# Maximum atomic spin moment and change in volume per atom of selected point defects in crystals that contain silicon

For 7 point defects in crystals that contain silicon I calculated maximum atomic spin moment and change in volume per atom with r2SCAN. The runs were done in VASP, and the results are in the table.

```
crystal   crystal structure                      defect  max. spin moment of an atom (μB)  change in volume (%)
Si3Sn3N8                 C2  Ga-doped, cell of 28 atoms                               0.1                 1.663
SiO2                  I-42d  Bi-doped, cell of 48 atoms                               0.2                 2.971
CrSi2                P6_222  Nb-doped, cell of 27 atoms                               0.3                 3.150
Si                  diamond  Nb-doped, cell of 32 atoms                               0.6                 1.563
WSi2                 I4/mmm                      10% Fe                               3.1                 0.798
HfSiO4             I4_1/amd  Mn-doped, cell of 36 atoms                               3.5                −1.024
SiGe2                  C2/m                    12.5% Mn                               3.7                 0.896
```

As change in volume per atom goes up, maximum atomic spin moment mostly goes down: entries with a larger change in volume per atom usually show a smaller maximum atomic spin moment. Compare Nb-doped CrSi2 with Ga-doped Si3Sn3N8: change in volume per atom 3.150 % against 1.663 %, so Nb-doped CrSi2 has the larger change in volume per atom. Its maximum atomic spin moment, 0.3 μB, is still larger than the 0.1 μB of Ga-doped Si3Sn3N8. Of all entries, SiGe2 with 12.5% Mn has the largest maximum atomic spin moment, at 3.7 μB. Ga-doped Si3Sn3N8 has the smallest, at 0.1 μB.